Calculated with MS2 in GPAW, the minimum direct gaps of 9 crystals that contain germanium are summarized in the following table. For the geometries, we relied on an earlier relaxation with r2SCAN. The column of mean atomic masses follows from the composition alone and required no calculation.

| crystal | structure | mean atomic mass (u) | minimum direct gap (eV) |
|---|---|---|---|
| Si5GeC6 | P3m1 | 23.8 | 3.42 |
| Sc2GeSnO7 | Cm | 35.7 | 4.04 |
| Mg2HfGeO6 | Cc | 39.6 | 3.61 |
| SrGeO3 | cubic perovskite | 41.6 | 1.09 |
| HfGeO4 | P-4m2 | 52.5 | 1.46 |
| ZnCu2GeSe2S2 | Fmm2 | 60.9 | 0.31 |
| NbRhGe | half-Heusler | 89.5 | 1.18 |
| GeTe | rock salt | 100.1 | 0.28 |
| CsGeI3 | R3m | 117.2 | 0.94 |

- At 4.04 eV, the minimum direct gap of Sc2GeSnO7 is the largest in the table. That of GeTe, 0.28 eV, is the smallest.
- With few exceptions, the mean atomic mass is lower where the minimum direct gap is larger.
- Exceptions do occur. Sc2GeSnO7 has a larger minimum direct gap than Si5GeC6 (4.04 eV against 3.42 eV), yet its mean atomic mass is higher (35.7 u against 23.8 u).
- Separating the 4 crystals that contain oxygen from the rest gives mean minimum direct gaps of 2.55 eV and 1.23 eV, respectively.